Calculations with PET-OMat-S in UPET supplied the mean nearest-neighbour distance and density shown here for 11 crystals of space group Imma that contain tin. Unlike the other columns, the mean atomic mass comes directly from the formula, not from calculation.

| crystal | mean nearest-neighbour distance (Å) | density (g/cm³) | mean atomic mass (u) |
|---|---|---|---|
| ZnSnH6 | 1.828 | 2.7 | 23.77 |
| Mg2SnO4 | 2.043 | 4.6 | 33.05 |
| Zn2SnO4 | 2.048 | 6.1 | 44.78 |
| MgSnO2 | 2.069 | 4.2 | 43.75 |
| ZnSnO2 | 2.081 | 4.8 | 54.02 |
| GeSnO2 | 2.131 | 5.5 | 55.83 |
| CrCuSnS4 | 2.372 | 4.5 | 51.78 |
| SiGeSn | 2.522 | 4.6 | 73.14 |
| TiSnSe4 | 2.617 | 5.2 | 80.41 |
| SnSeS | 2.657 | 4.9 | 76.58 |
| Sn | 3.094 | 6.9 | 118.71 |

Values of density range from 2.7 g/cm³ for ZnSnH6 up to 6.9 g/cm³ for Sn. As a rule, though not always, the entries with a higher mean atomic mass also show a higher density. SiGeSn and Zn2SnO4 run against this tendency: SiGeSn has the higher mean atomic mass of the two (73.14 u against 44.78 u), yet its density is lower (4.6 g/cm³ against 6.1 g/cm³). The lower density of SiGeSn comes from the room its atoms take up, 26.472 Å³ per atom against 12.142 Å³ for Zn2SnO4. Density is mean atomic mass over volume per atom, and the larger volume outweighs the heavier atoms of SiGeSn.